## Maximum zone-centre phonon frequency without LO shift and lattice parameter a of crystals with the Heusler structure

This brief covers 16 crystals with the Heusler structure. For each, it gives maximum zone-centre phonon frequency without LO shift and lattice parameter a. The values come from HSE06 calculations run in the unnamed plane-wave code.

```
crystal,"max. phonon at Γ, no LO shift (cm⁻¹)",a (Å)
Al2PtIr,321.74,6.0566
V2FeW,272.36,5.9108
MnCo2Ge,279.56,5.7214
TaW2Mo,230.50,6.3713
Al2NiCu,312.13,5.8310
V2FeMo,288.27,5.8806
Al2CuIr,317.54,5.9810
Ta2IrW,194.73,6.3898
FeCo2Pb,188.71,6.1323
CrCo2Ge,285.41,5.6877
Al2NiAg,274.66,6.0605
AlFeCo2,349.55,5.6869
MnAlCu2,258.71,6.0142
Al2NiRh,334.29,5.8568
LiCo2Ge,516.26,5.5140
Al2NiPt,318.45,5.9485
```

Sorting by maximum zone-centre phonon frequency without LO shift roughly reverses the order by lattice parameter a. The crystals with a higher maximum zone-centre phonon frequency without LO shift mostly show a smaller lattice parameter a. Al2PtIr goes against this trend. Its maximum zone-centre phonon frequency without LO shift is higher than that of MnCo2Ge, 321.74 cm⁻¹ against 279.56 cm⁻¹. Yet its lattice parameter a is larger, 6.0566 Å against 5.7214 Å. Mean lattice parameter a: 5.6410 Å for the 3 crystals that contain germanium, 6.0093 Å for all others. Ta2IrW has the largest lattice parameter a in the table: 6.3898 Å. LiCo2Ge has the smallest: 5.5140 Å.